Crystals with the Heusler structure compared by transverse speed of sound, mean nearest-neighbour distance and minimum optical phonon frequency

For 13 crystals with the Heusler structure, the transverse speed of sound, mean nearest-neighbour distance and minimum optical phonon frequency below were computed with MACE-MPA-0 using MACE.

```
crystal,transverse speed of sound (km/s),mean nearest-neighbour distance (Å),min. optical phonon at Γ (cm⁻¹)
V2FeMo,3.35,2.582,234.0
MnCo2Si,3.72,2.427,230.1
HfVMn2,2.52,2.610,208.7
V2FeW,2.84,2.591,199.5
VAlCo2,2.70,2.489,195.2
TaAlRu2,3.55,2.677,177.6
TiNbRu2,2.27,2.707,166.4
ZrNbMo2,1.69,2.854,144.4
VMn2Tl,2.26,2.706,139.2
Ni2AuSb,0.85,2.698,103.7
Ac2ZnSn,1.22,3.484,71.7
VRuGe2,1.48,2.642,59.3
Sc2AgAu,2.11,2.965,41.1
```

The mean nearest-neighbour distance ranges from 2.427 Å for MnCo2Si to 3.484 Å for Ac2ZnSn. Crystals with a larger mean nearest-neighbour distance mostly have a lower minimum optical phonon frequency. Compare TiNbRu2 and VRuGe2: the mean nearest-neighbour distance is 2.707 Å against 2.642 Å, so larger for TiNbRu2, but the minimum optical phonon frequency of TiNbRu2, 166.4 cm⁻¹, is higher than the 59.3 cm⁻¹ of VRuGe2. HfVMn2 is another exception: its mean nearest-neighbour distance is larger than that of VAlCo2 (2.610 Å against 2.489 Å), yet its minimum optical phonon frequency of 208.7 cm⁻¹ is higher than the 195.2 cm⁻¹ of VAlCo2. The mean nearest-neighbour distance hardly separates HfVMn2 (2.610 Å) from VRuGe2 (2.642 Å), but the minimum optical phonon frequency does: 208.7 cm⁻¹ against 59.3 cm⁻¹.